The table below lists the density, lattice parameter c and volume per atom of 9 crystals of space group Cmmm that contain nitrogen, as calculated with PET-MAD-S 1.6 in UPET. Unlike the other columns, the mean atomic mass was not calculated but taken from the formula.

```
crystal    density (g/cm³)  c (Å)  volume per atom (Å³)  mean atomic mass (u)
Nb2V2CN3               7.1  3.047                 9.961                 42.72
Ti2TaNbN4              8.7  3.073                10.155                 53.20
Sc3AlN4                4.3  3.099                10.578                 27.23
Nb2W2CN3              11.8  3.166                10.681                 75.94
ZrTiN2                 6.4  3.132                10.893                 41.78
ZrNb5N6                8.0  4.428                11.104                 53.32
Zr2TiNbN4              7.0  3.159                11.223                 47.41
Zr3HfN4                8.8  3.240                12.032                 63.52
ZrTiN                  6.0  3.155                14.207                 51.03
```

Looking down the column for density, we find the highest value for Nb2W2CN3 (11.8 g/cm³) and the lowest for Sc3AlN4 (4.3 g/cm³). By and large, mean atomic mass and density rise together in this table, with a higher mean atomic mass usually meaning a higher density. The tendency has exceptions. One is ZrTiN, which has a higher mean atomic mass than Nb2V2CN3 (51.03 u against 42.72 u) but a density of 6.0 g/cm³, lower than the 7.1 g/cm³ of Nb2V2CN3. Why is ZrTiN less dense than Nb2V2CN3 when its atoms are heavier? Its atoms take up more room, 14.207 Å³ per atom compared with 9.961 Å³, and since density is mean atomic mass over volume per atom, that accounts for the difference. Dividing the table into the 5 crystals that contain niobium and those that do not gives mean density values of 8.5 g/cm³ and 6.4 g/cm³ respectively.